Listed below are 10 films that contain oxygen. For each, the ionisation energy, minimum direct gap and electron affinity were obtained by calculation with PBE in SIESTA. The structures used here are those obtained earlier by relaxation with PBEsol.

| crystal | crystal structure | film | ionisation energy (eV) | minimum direct gap (eV) | electron affinity (eV) |
|---|---|---|---|---|---|
| GeSnO4(010) | P2_1/c | 9.8 Å | 7.54 | 1.144 | 6.4 |
| MgTa2O6(001) | P4_2/mnm | 4.6 Å | 7.16 | 1.597 | 5.6 |
| BiVO4(001) | I4_1/a | 8.7 Å | 6.94 | 2.035 | 5.0 |
| CdSnO3(0001) | R-3 | 20.0 Å | 6.28 | 1.372 | 4.9 |
| TiO2(001) | I4_1/amd | 4.8 Å | 5.90 | 2.176 | 4.1 |
| TaNO(001) | C2/m | 6.4 Å | 5.87 | 1.964 | 4.0 |
| HfO2(100) | rutile | 7.2 Å | 7.42 | 3.964 | 3.6 |
| TaAlO4(010) | Pbcn | 5.6 Å | 7.46 | 4.451 | 3.0 |
| Sc2O3(11-20) | R-3 | 8.1 Å | 6.20 | 3.683 | 2.5 |
| Mg3ZnO4(110) | P4/mmm | 10.6 Å | 4.61 | 3.131 | 1.9 |

- The minimum direct gap and the electron affinity tend to move in opposite directions across the table.
- A counterexample is provided by HfO2(100) and Mg3ZnO4(110). The minimum direct gap is 3.964 eV for HfO2(100) and 3.131 eV for Mg3ZnO4(110), so that of HfO2(100) is larger. The electron affinity is 3.6 eV for HfO2(100) and 1.9 eV for Mg3ZnO4(110), so that of HfO2(100) is larger.
- The minimum direct gap ranges from 1.144 eV for GeSnO4(010) to 4.451 eV for TaAlO4(010).